The table below lists the substitution energy and distance to the site's neighbours of 6 vanadium-doped crystals. All values were calculated with MACE-MPA-0 in MACE 0.3.16.

```
crystal	crystal structure	defect	substitution energy (eV)	mean distance to neighbours (Å)
W	Pm-3n	V-doped, cell of 32 atoms	-0.381	2.79
FeCo2Si	Heusler	V-doped, cell of 32 atoms	-0.239	2.42
Co	fcc	V-doped, cell of 27 atoms	-0.158	2.50
TaWSe4	–	V-doped, sheet, cell of 36 atoms	0.503	2.50
TaFe2	cubic Laves	V-doped, cell of 24 atoms	0.522	2.83
NbS2	–	V-doped, sheet, cell of 36 atoms	0.568	2.40
```

The distance to the site's neighbours and the substitution energy do not appear to be related in any clear way for these crystals. The distance to the site's neighbours is largest for V-doped TaFe2 (2.83 Å) and smallest for V-doped NbS2 (2.40 Å). The defect energies given here are for neutral defects, with atoms exchanged with the pure elements.